Calculated electron affinity, ionisation energy and band gap of sheets that contain bromine

Calculations with r2SCAN+rVV10 in VASP gave the electron affinity, ionisation energy and band gap listed here for 13 sheets that contain bromine. The crystal structures were relaxed beforehand with PBE+D3(BJ).

| crystal | form | electron affinity (eV) | ionisation energy (eV) | band gap (eV) |
|---|---|---|---|---|
| TiBrN | 2 layers | 5.7 | 6.6 | 0.9 |
| SbBrO | 2 layers | 5.0 | 6.9 | 1.9 |
| TiBr3 | single layer | 5.0 | 5.5 | 0.5 |
| CdHgBr4 | 2 layers | 4.9 | 7.3 | 2.4 |
| InBrO | 2 layers | 4.8 | 7.6 | 2.8 |
| TiIrBr6 | single layer | 4.8 | 5.4 | 0.6 |
| ZrBrN | single layer | 4.7 | 6.6 | 1.9 |
| NbIBrO | 2 layers | 4.5 | 5.6 | 1.1 |
| HfBrN | single layer | 4.2 | 6.6 | 2.3 |
| BiSbBr6 | 3 layers | 4.2 | 6.9 | 2.7 |
| Sb2S2IBr | single layer | 3.8 | 5.9 | 2.1 |
| YBr3 | 3 layers | 3.5 | 7.7 | 4.2 |
| Mg2BrCl3 | single layer | 1.8 | 8.2 | 6.5 |

A higher ionisation energy is, as a rule, accompanied by a larger band gap. Compare SbBrO and HfBrN: the ionisation energy is 6.9 eV for SbBrO and 6.6 eV for HfBrN, while the band gap is 1.9 eV and 2.3 eV. So the crystal with the higher ionisation energy here has the smaller band gap. Of the crystals, 3 contain titanium. Their mean band gap is 0.7 eV, compared with 2.8 eV for the remainder.